Below are calculated defect formation energy and maximum shift of a host atom for 10 point defects in crystals that contain germanium. The values come from PBEsol calculations run in VASP.

| crystal | crystal structure | defect | defect formation energy (eV) | max. shift of a host atom (Å) |
|---|---|---|---|---|
| Zr3Ge3N8 | R-3m | Zr vacancy (6-fold site), cell of 27 atoms | 10.949 | 0.082 |
| Zn4Si3GeN8 | P1 | Zn vacancy (site 1 of 4), cell of 31 atoms | 5.063 | 0.167 |
| Cd4SiGeO8 | P2/m | Ge interstitial, cell of 29 atoms | 4.967 | 0.571 |
| Si14GeC | P-4m2 | Si vacancy (site 3 of 4), cell of 31 atoms | 2.805 | 0.586 |
| SiGe4SnN8 | C2/m | N vacancy (next to 3 Ge and 1 Si), cell of 27 atoms | 2.744 | 0.228 |
| Si3Ge2 | R-3m | H interstitial, cell of 31 atoms | 1.297 | 0.454 |
| Si4GeC3 | P-43m | Ge vacancy, cell of 31 atoms | 0.928 | 0.124 |
| Si3GeSn2 | P3m1 | Sn vacancy (site 2 of 2), cell of 23 atoms | -0.042 | 0.591 |
| Si4GeSn3 | P3m1 | Ge-on-Si antisite (site 3 of 4), cell of 32 atoms | -0.105 | 0.042 |
| Ge3Sn3N8 | P-6 | Li interstitial, cell of 29 atoms | -0.498 | 0.230 |

Of all entries, the maximum shift of a host atom is largest for the Sn vacancy in Si3GeSn2, at 0.591 Å, and smallest for the Ge-on-Si antisite in Si4GeSn3, at 0.042 Å. Defect formation energy and maximum shift of a host atom show no consistent trend with respect to each other here. The defect formation energy of the Zn vacancy in Zn4Si3GeN8 (5.063 eV) is close to that of the Ge interstitial in Cd4SiGeO8 (4.967 eV). Their maximum shifts of a host atom, 0.167 Å and 0.571 Å, are not. The mean maximum shift of a host atom is 0.177 Å for the 4 crystals that contain nitrogen and 0.395 Å for all others. The defects are neutral, and their energies are for atoms exchanged with the pure elements.